Effective electron mass, effective hole mass and density across a set of crystals that contain indium

We have now calculated the effective electron mass, effective hole mass and density for 12 crystals that contain indium, using LDA in CP2K, and the results are collected in the table. The mean atomic mass is given by the formula of each crystal and is not an output of the calculations.

| crystal | electron mass (mₑ) | hole mass (mₑ) | mean atomic mass (u) | density (g/cm³) |
|---|---|---|---|---|
| InTlB2O6 (R-3) | 0.5 | 1.414 | 44 | 6.708 |
| AlGaIn2N4 (Cm) | 0.1 | 0.307 | 48 | 6.175 |
| AlInO3 (R3m) | 0.2 | 2.154 | 38 | 5.505 |
| Sc2Al2InN5 (R-3m) | 0.4 | 0.623 | 33 | 5.421 |
| Ga6In2TeSe7 (P3m1) | 0.1 | 0.129 | 83 | 5.401 |
| Al3In2BN6 (Cm) | 0.3 | 0.682 | 34 | 5.142 |
| InB2PN2 (P3m1) | 0.3 | 0.351 | 33 | 5.019 |
| AlInTeSe (Pm) | 0.1 | 0.188 | 87 | 4.999 |
| AlInB2N4 (Cm) | 0.3 | 0.964 | 27 | 4.623 |
| GaInS2 (P6_3mc) | 0.1 | 0.266 | 62 | 4.527 |
| GaInS2 (P-3m1) | 0.1 | 0.269 | 62 | 4.523 |
| AlGa2In3P6 (Cm) | 0.1 | 0.185 | 58 | 4.335 |

On the whole, the effective electron mass follows the effective hole mass upward, although some crystals may not fit the trend. AlInO3 and Sc2Al2InN5 go against this. The effective hole mass of AlInO3 is larger (2.154 mₑ versus 0.623 mₑ), but its effective electron mass, 0.2 mₑ, is smaller than the 0.4 mₑ of Sc2Al2InN5. At the top end of the effective hole mass column is AlInO3 (2.154 mₑ), and at the bottom end is Ga6In2TeSe7 (0.129 mₑ).